### Crystals with the half-Heusler structure that contain phosphorus: mean nearest-neighbour distance, band gap, longitudinal speed of sound and minimum optical phonon frequency

This page collects the calculated mean nearest-neighbour distance, band gap, longitudinal speed of sound and minimum optical phonon frequency of 15 crystals with the half-Heusler structure that contain phosphorus, obtained with PBEsol in VASP 6.6.1.

```
crystal	mean nearest-neighbour distance (Å)	band gap (eV)	longitudinal speed of sound (km/s)	min. optical phonon at Γ (cm⁻¹)
TiCoP	2.3334	1.399	7.726	320
NbFeP	2.3815	0.469	7.288	297
ScNiP	2.4322	0.585	6.969	259
VFeP	2.2877	0.278	7.968	308
LiCdP	2.6173	0.651	4.997	212
LiMgP	2.5844	1.400	7.659	307
LiHgP	2.6251	0.000	3.893	162
NaZnP	2.6213	0.619	4.779	174
LuNiP	2.5080	0.518	4.753	215
ZrCoP	2.4419	1.293	6.716	267
NbRuP	2.5044	0.172	6.407	248
YPtP	2.6953	0.000	4.151	138
ScPdP	2.5666	0.612	5.702	228
TaRuP	2.5093	0.480	5.481	222
NaSrP	3.0226	1.565	4.686	165
```

The highest minimum optical phonon frequency belongs to TiCoP at 320 cm⁻¹, the lowest minimum optical phonon frequency to YPtP at 138 cm⁻¹. A higher longitudinal speed of sound tends to go with a higher minimum optical phonon frequency. ScNiP and ZrCoP are an exception. With 6.969 km/s against 6.716 km/s, ScNiP has the higher longitudinal speed of sound, yet its minimum optical phonon frequency of 259 cm⁻¹ is lower than the 267 cm⁻¹ of ZrCoP. PBEsol tends to give band gaps below the measured values.